**Computed density and volume per atom for selected crystals that contain bismuth**

For this exercise, the density and volume per atom of 10 crystals that contain bismuth were calculated with PBE, using VASP, and collected in the table below. The column for mean atomic mass did not come from the calculations. It was worked out from the formula.

```
crystal,structure,mean atomic mass (u),density (g/cm³),volume per atom (Å³)
Bi2Te2O3,P-3m1,103.0,7.52,22.7
Bi2F3,R-3c,95.0,7.92,19.9
BiAs,P6_3mc,142.0,6.79,34.7
Bi2As,I4/mmm,164.3,9.82,27.8
YbBi,I4_1/amd,191.0,10.64,29.8
Bi2Te3,P-6m2,160.2,6.98,38.1
TaBiO,Fmm2,135.3,10.05,22.4
Sr2BiC3,P6/mmm,70.0,5.46,21.3
ReBi2,Pnnm,201.4,13.09,25.6
Be3BiAs,Pm-3m,62.2,4.98,20.7
```

At one end of the range stood Bi2Te3, with a volume per atom of 38.1 Å³, the largest volume per atom in the table. At the other end stood Bi2F3, with 19.9 Å³. On the whole, the mean atomic mass was higher where the volume per atom was larger. This did not hold for BiAs and ReBi2. Although the volume per atom was larger for BiAs (34.7 Å³) than for ReBi2 (25.6 Å³), the mean atomic mass of BiAs (142.0 u) was lower than that of ReBi2 (201.4 u). Another departure appeared when Bi2Te3 was compared with YbBi. Although Bi2Te3 had a larger volume per atom (38.1 Å³ versus 29.8 Å³), the mean atomic mass we obtained for it, 160.2 u, was lower than that of YbBi, which was 191.0 u. With PBE, calculated volumes are usually a little too large, so the densities came out slightly low.